Below are the mean nearest-neighbour distance and band gap of 13 sheets that contain chlorine. These were computed, not measured. We used r2SCAN as run in the unnamed code.

```
crystal    mean nearest-neighbour distance (Å)  band gap (eV)
TaAsCl                                   2.588           0.00
YZrCl2                                   2.700           0.00
ZrSnP2Cl2                                2.453           0.65
Sn2BiPCl2                                2.449           0.66
Sn2SbPCl2                                2.437           1.10
Sn2AsPCl2                                2.406           1.93
NaNbCl6                                  2.417           2.62
PbICl                                    3.023           3.12
PbCl2                                    2.920           3.48
GaCl3                                    2.373           4.55
MgZnCl4                                  2.474           5.33
LuYCl6                                   2.600           5.67
Al2Cl5F                                  2.144           6.23
```

Knowing the band gap did not help to predict the mean nearest-neighbour distance here. The two were not clearly related. The mean nearest-neighbour distance was largest for PbICl (3.023 Å) and smallest for Al2Cl5F (2.144 Å).